Calculated defect formation energy and maximum shift of a host atom of 10 oxygen interstitials in crystals that contain oxygen (MACE-MPA-0+D3(BJ), MACE).

```
crystal    crystal structure                                                                      defect  defect formation energy (eV)  max. shift of a host atom (Å)
Cu2O                   Pn-3m                                            O interstitial, cell of 25 atoms                         -0.65                           0.39
CdH2O2                 P-3m1  O interstitial, −1.6% biaxial strain in the (0001) plane, cell of 46 atoms                          0.72                           1.11
ZrTi3O8                   Cm                                            O interstitial, cell of 37 atoms                          0.80                           0.72
Sc2GaInO6                 R3                                            O interstitial, cell of 41 atoms                          1.44                           0.73
LiTaO3                   R3c                                            O interstitial, cell of 41 atoms                          1.76                           0.63
KBe2BO3F2                R32                                            O interstitial, cell of 37 atoms                          1.82                           0.55
Hf3TiO8                I-42m                                            O interstitial, cell of 25 atoms                          1.99                           0.71
Si3GeO8                 Pmmm                                            O interstitial, cell of 37 atoms                          4.73                           0.71
Ga2O3                   C2/m                                            O interstitial, cell of 31 atoms                          5.54                           0.44
Al2O3                   R-3c                                            O interstitial, cell of 41 atoms                          9.20                           0.74
```

The largest maximum shift of a host atom belongs to the O interstitial in CdH2O2, at 1.11 Å. The smallest maximum shift of a host atom belongs to the O interstitial in Cu2O, at 0.39 Å. These entries show no clear dependence of the defect formation energy on the maximum shift of a host atom. With maximum shift of a host atom values of 0.73 Å and 0.74 Å, the O interstitial in Sc2GaInO6 and the O interstitial in Al2O3 are close, yet their defect formation energy differs clearly: 1.44 eV against 9.20 eV. Defect energies are for neutral defects, with atoms exchanged with the pure elements.